For 6 crystals of four elements, the table gives the density, net spin moment per atom and volume per atom as calculated with r2SCAN in VASP. Mean atomic masses are obtained from the formulas, independently of any calculation.

| crystal | structure | mean atomic mass (u) | density (g/cm³) | net moment per atom (μB) | volume per atom (Å³) |
|---|---|---|---|---|---|
| Eu2HgTe2Se | I4/mmm | 139.78 | 7.3 | 2.240 | 31.970 |
| Mn4Hg2TeSe5 | P3m1 | 95.28 | 5.7 | 1.666 | 27.952 |
| Fe3CoNi5Pt3 | Pmm2 | 92.10 | 12.4 | 1.384 | 12.287 |
| LaFe2BiO6 | R-3 | 55.56 | 6.2 | 1.000 | 14.984 |
| Mg2Co3Pt3C2 | P-4m2 | 83.47 | 10.8 | 0.498 | 12.845 |
| Sr2FeBiO6 | P4/mmm | 53.61 | 6.5 | 0.455 | 13.597 |

The volume per atom ranges from 12.287 Å³ for Fe3CoNi5Pt3 to 31.970 Å³ for Eu2HgTe2Se. The density tends to fall as the volume per atom rises. An exception: Eu2HgTe2Se, with a larger volume per atom than LaFe2BiO6 (31.970 Å³ against 14.984 Å³), has a density of 7.3 g/cm³, which is higher than the 6.2 g/cm³ of LaFe2BiO6. Although the volume per atom of Eu2HgTe2Se exceeds that of LaFe2BiO6, the density of Eu2HgTe2Se is higher. This follows from the mean atomic mass, which is 139.78 u for Eu2HgTe2Se and 55.56 u for LaFe2BiO6. Since density is mean atomic mass over volume per atom, the heavier atoms account for the difference. For the 3 crystals that contain iron, the volume per atom averages 13.623 Å³, compared with 24.256 Å³ for all others.